# Calculated maximum zone-centre phonon frequency without LO shift, minimum optical phonon frequency and density for crystals that contain zirconium

Listed here are 11 crystals that contain zirconium together with their maximum zone-centre phonon frequency without LO shift, minimum optical phonon frequency and density. The values were computed with PET-OMAD-S in UPET 0.3.1.

```
crystal                    max. phonon at Γ, no LO shift (cm⁻¹)  min. optical phonon at Γ (cm⁻¹)  density (g/cm³)
ZrV2 (cubic Laves)                                       277.95                              133            6.722
ZrMo3N4 (P-3m1)                                          963.57                              125            8.785
Zr2Ag (I4/mmm)                                           202.94                              114            7.820
ZrGa3 (Cu3Au type)                                       217.82                              107            7.488
ZrHfSi2 (Pmmm)                                           347.68                              107            7.812
ZrHfSi4N8 (Pm)                                          1003.70                               87            4.789
Zr3Hg (Pm-3n)                                            224.50                               80            9.387
ZrW2N3 (P3m1)                                            677.91                               11           11.017
Zr2Al3Sn3 (P-4m2)                                        264.55                              -38            6.457
ZrWSi2 (Pmmm)                                            432.36                             -153            8.722
CaZrO3 (cubic perovskite)                                598.30                             -177            4.335
```

- A plot of the minimum optical phonon frequency against the density for these crystals would show no clear trend.
- ZrMo3N4 and ZrWSi2 have nearly the same density (8.785 g/cm³ and 8.722 g/cm³) but clearly different values of minimum optical phonon frequency (125 cm⁻¹ and -153 cm⁻¹).
- Of all entries, ZrW2N3 has the highest density (11.017 g/cm³) and CaZrO3 the lowest (4.335 g/cm³).

In the table below, a negative phonon frequency denotes an imaginary frequency. Such a value indicates that the structure is not stable in this form.